## Table of density, formation energy and lattice parameter a for crystals of the CsCl type that contain iridium

Below are the density, formation energy and lattice parameter a of 6 crystals of the CsCl type that contain iridium, all calculated with PBEsol using Quantum ESPRESSO.

\begin{tabular}{lrrr}
\hline
crystal & density (g/cm³) & formation energy (eV/atom) & a (Å) \\
\hline
ScIr & 12.15 & -1.0170 & 3.1882 \\
YIr & 12.05 & -0.7602 & 3.3840 \\
PtIr & 21.70 & 0.4212 & 3.0945 \\
IrSi & 13.87 & -0.3276 & 2.9768 \\
AlIr & 13.62 & -0.9229 & 2.9894 \\
GaIr & 15.83 & -0.4084 & 3.0178 \\
\hline
\end{tabular}

The formation energy is highest for PtIr (0.4212 eV/atom) and lowest for ScIr (−1.0170 eV/atom). Crystals with a higher density mostly have a higher formation energy as well. ScIr does not follow this: its density is higher than that of YIr (12.15 g/cm³ against 12.05 g/cm³), yet its formation energy is lower (−1.0170 eV/atom against −0.7602 eV/atom).